**Calculated mean nearest-neighbour distance, density and band gap of crystals that contain selenium**

The following table summarises the mean nearest-neighbour distance, density and band gap of 6 crystals that contain selenium, each calculated with N12-SX as implemented in VASP.

| crystal | mean nearest-neighbour distance (Å) | density (g/cm³) | band gap (eV) |
|---|---|---|---|
| Al3AgAs2Se2 (P-4m2) | 2.462 | 4.34 | 2.204 |
| ZnSe (zinc blende) | 2.457 | 5.25 | 2.487 |
| In3AgAs2Se2 (P-4m2) | 2.636 | 5.57 | 0.474 |
| PbSe (zinc blende) | 2.968 | 5.90 | 1.148 |
| HgPbSe2 (P-4m2) | 2.767 | 6.78 | 0.756 |
| HgSe (zinc blende) | 2.680 | 7.83 | 0.000 |

- Looking down the table, one sees that the mean nearest-neighbour distance mostly follows the density: crystals with a higher density usually have a larger mean nearest-neighbour distance.
- HgSe is an exception to this trend: its density is higher than that of PbSe (7.83 g/cm³ against 5.90 g/cm³), yet its mean nearest-neighbour distance is smaller (2.680 Å against 2.968 Å).
- The largest mean nearest-neighbour distance in the table belongs to PbSe, with 2.968 Å, and the smallest mean nearest-neighbour distance to ZnSe, with 2.457 Å.